# Computed maximum atomic spin moments across crystals of space group P-6m2

This table gives the maximum atomic spin moments of 9 crystals of space group P-6m2 as calculated with LDA in SIESTA. All calculations start from structures that were relaxed earlier with PBE+D3(BJ). The column of mean atomic mass comes from the formula, not from the calculations. It should be kept in mind that some of these crystals exist only on paper, and calculations like these do not show whether they can be made.

\begin{tabular}{lrr}
\hline
crystal & max. spin moment of an atom (μB) & mean atomic mass (u) \\
\hline
NbVS4 & 0.5 & 45.3 \\
MoPF & 0.4 & 48.6 \\
ReW3Se8 & 0.0 & 114.1 \\
VPSe4 & 0.7 & 66.3 \\
VReMo2S8 & 0.3 & 57.1 \\
TaVS4 & 0.7 & 60.0 \\
TaReW2S8 & 0.0 & 82.6 \\
ReW3Se4S4 & 0.2 & 98.5 \\
ReMo3Se4S4 & 0.2 & 76.5 \\
\hline
\end{tabular}

Averaged over the 5 crystals that contain rhenium, the maximum atomic spin moment is 0.1 μB, and over the remaining ones it is 0.6 μB. As a rule, where the mean atomic mass is higher, the maximum atomic spin moment is smaller. Compare VPSe4 with MoPF: although VPSe4 has the higher mean atomic mass, 66.3 u as opposed to 48.6 u, its maximum atomic spin moment (0.7 μB) is larger than that of MoPF (0.4 μB).